**Volume per atom, density of states near the Fermi level, density and formation energy of crystals of four elements**

For 17 crystals of four elements, this entry gives volume per atom, density of states near the Fermi level, density and formation energy as obtained from r2SCAN+SOC calculations in the unnamed code.

```
crystal      structure  volume per atom (Å³)  DOS within 0.2 eV of the Fermi level (states/eV per atom)  density (g/cm³)  formation energy (eV/atom)
ZrZn4Bi2As2     P4/mmm                  23.2                                                      0.323             7.33                       -0.10
Ga3BAs3N            Cm                  17.6                                                      0.053             5.41                       -0.14
TiTaAl5Mo       P4/mmm                  15.7                                                      0.525             6.07                       -0.29
ZrTaAlC         P6_3mc                  15.6                                                      0.316             8.27                       -0.71
Ti2Pd3WGe3        Amm2                  15.4                                                      0.680             9.80                       -0.43
Ta2Nb2CN          P3m1                  13.7                                                      0.378            11.57                       -0.81
TiAlWC           P-3m1                  13.4                                                      0.328             8.39                       -0.43
ZrW2MoN2          Amm2                  13.2                                                      0.560            12.22                       -0.41
TiNb2SiC4         P3m1                  12.9                                                      0.448             4.97                       -0.14
TiMo2SiC4         P3m1                  12.3                                                      0.225             5.34                        0.08
Ti2TaWN2          P4mm                  12.3                                                      0.792            11.02                       -0.60
V3Ga2WC2          P3m1                  12.1                                                      0.534             8.55                       -0.46
HfTaNbC3          Imm2                  11.5                                                      0.281            11.71                       -0.88
Nb4WC2N3         P-6m2                  10.9                                                      0.347             9.48                       -0.91
Nb4VC2N3         P-6m2                  10.7                                                      0.479             7.60                       -0.89
TiTa2NbN4         Pmm2                  10.5                                                      0.454            11.01                       -1.38
Nb2V2CN3          P3m1                   9.9                                                      0.507             7.18                       -0.92
```

A larger volume per atom goes, on the whole, with a higher formation energy. Compared with TiMo2SiC4, ZrTaAlC has a larger volume per atom, 15.6 Å³ against 12.3 Å³. Even so, its formation energy of -0.71 eV/atom is lower than that of TiMo2SiC4, 0.08 eV/atom. Also at odds with the tendency is Ti2Pd3WGe3 relative to TiNb2SiC4. Its volume per atom (15.4 Å³) is larger than that of TiNb2SiC4 (12.9 Å³), and still its formation energy (-0.43 eV/atom) is lower than the value for TiNb2SiC4 (-0.14 eV/atom). Whether each of these crystals can actually be made is not shown by such calculations. Some of them exist only on paper.